For 13 crystals that contain osmium, we calculated the volume per atom, formation energy and net spin moment per atom with PBE+U, using VASP. The results are given below. The mean atomic mass is not a calculated result but follows directly from the chemical formula.

| crystal | structure | mean atomic mass (u) | volume per atom (Å³) | formation energy (eV/atom) | net moment per atom (μB) |
|---|---|---|---|---|---|
| La4Cr2Os4O19 | I222 | 59.5 | 12.9 | -2.493 | 0.00 |
| Ba2CrOsO6 | Fm-3m | 61.3 | 13.2 | -2.465 | 0.00 |
| Sr2NiOsO6 | I4/m | 52.0 | 12.6 | -2.241 | 0.40 |
| Cr6OsO12 | R-3 | 36.5 | 10.5 | -2.031 | 1.05 |
| Cr2OsO6 | P4_2/mnm | 43.4 | 10.7 | -1.947 | 0.00 |
| VFeOs2O8 | Cmcm | 51.3 | 10.9 | -1.725 | 0.41 |
| Mn2Os2O9 | Fdd2 | 48.8 | 13.1 | -1.522 | 0.00 |
| NiOs2O6 | R-3m | 59.5 | 12.7 | -1.219 | 0.14 |
| GdOsB2 | Pnma | 92.3 | 12.8 | -0.483 | 1.75 |
| Eu2GaOs5Si8 | I4/mmm | 96.8 | 15.6 | -0.160 | 0.88 |
| GdOs2C2 | Fddd | 112.3 | 14.1 | 0.078 | 1.46 |
| EuOsC2 | Cmcm | 91.6 | 15.7 | 0.118 | 1.75 |
| EuOs12C6 | R-3m | 131.9 | 12.8 | 0.676 | 0.36 |

A higher mean atomic mass is, in most cases, accompanied by a larger volume per atom. Compared with EuOsC2, EuOs12C6 has a higher mean atomic mass (131.9 u against 91.6 u) but a smaller volume per atom (12.8 Å³ against 15.7 Å³), contrary to the trend. The volume per atom spans from 10.5 Å³ for Cr6OsO12 to 15.7 Å³ for EuOsC2.